### Crystals of three elements: density and mean nearest-neighbour distance

I calculated the density and mean nearest-neighbour distance of 9 crystals of three elements with rVV10, using VASP, and collected the results in the table below. The mean atomic mass is not a result of the calculations. It follows directly from each formula.

| crystal | structure | mean atomic mass (u) | density (g/cm³) | mean nearest-neighbour distance (Å) |
|---|---|---|---|---|
| CoWSi | Pnma | 90 | 11.7 | 2.369 |
| GePbSe2 | R3m | 109 | 6.3 | 2.750 |
| VCoSi | Pnma | 46 | 6.3 | 2.342 |
| IrWO5 | I4mm | 65 | 6.1 | 1.874 |
| GeSnTe2 | Pmn2_1 | 112 | 5.8 | 2.921 |
| Sb2As2S3 | R-3m | 70 | 4.8 | 2.712 |
| Zr3SeS5 | R3 | 57 | 4.0 | 2.603 |
| FeH2O2 | P-3m1 | 18 | 3.6 | 1.213 |
| FePS3 | C2/m | 37 | 3.1 | 2.134 |

- As a rule, the mean atomic mass is higher where the mean nearest-neighbour distance is larger, though not in every case.
- Against this tendency, the mean atomic mass of VCoSi (46 u) is lower than that of IrWO5 (65 u), although VCoSi has a larger mean nearest-neighbour distance (2.342 Å against 1.874 Å).
- I find the largest mean nearest-neighbour distance for GeSnTe2 (2.921 Å) and the smallest mean nearest-neighbour distance for FeH2O2 (1.213 Å).